For 10 crystals of space group Cm, we calculated the band gaps with PBE, using GPAW 26.7.0 with local orbitals, and gathered the results in the table. One property here is not a result of the calculations at all: the mean atomic mass follows from the formula alone.

| crystal | mean atomic mass (u) | band gap (eV) |
|---|---|---|
| Hg5Te3Se2 | 154.37 | 0.000 |
| Cd5Te3Se2 | 110.28 | 0.424 |
| Mg3Cd5Te8 | 103.49 | 1.107 |
| Zn5Te3Se2 | 86.76 | 0.906 |
| GaAlSb2 | 85.06 | 0.000 |
| AlIn5As3N3 | 72.32 | 0.000 |
| Si5GeSn4 | 68.79 | 0.000 |
| Si2Ge5Sn | 67.25 | 0.000 |
| SiGe3 | 61.49 | 0.361 |
| HfTiO4 | 48.39 | 2.421 |

Whatever the mean atomic mass, the band gap seems to go its own way in this table.